**Calculated density of states near the Fermi level and density of crystals of space group Cm**

The table below lists the density of states near the Fermi level and density of 14 crystals of space group Cm, as calculated with PBEsol in GPAW 26.7.0.

```
crystal	DOS within 0.2 eV of the Fermi level (states/eV per atom)	density (g/cm³)
WMoSi3Ge	0.11	8.80
W3Si5Ge	0.10	10.33
Si3Sn2Pb3	0.25	6.43
NaLaZn2Ag2	0.62	6.61
Ni3AgSn2Sb	0.46	9.06
Si3Sn6C	0.20	5.36
LaTi2BiO6	0.22	7.39
SiGe3Pb2	0.11	6.60
BaTaNb2O6	0.32	7.24
Si5GeC4	0.11	3.63
Pt2Te3Se	0.39	10.23
Ba2Sn2Te3Se3	0.18	5.60
TaSi3Ge3C	0.44	5.53
CoNiSnS4	0.40	4.87
```

Of the crystals in the table, W3Si5Ge has the highest density, at 10.33 g/cm³, and Si5GeC4 the lowest density, at 3.63 g/cm³. The values for density and density of states near the Fermi level appear unrelated in this table. For W3Si5Ge and Pt2Te3Se, the density is almost equal, at 10.33 g/cm³ and 10.23 g/cm³, whereas the density of states near the Fermi level is clearly different, at 0.10 states/eV per atom and 0.39 states/eV per atom. A mean density of 4.84 g/cm³ is found for the 3 crystals that contain carbon, and one of 7.56 g/cm³ for the remaining crystals.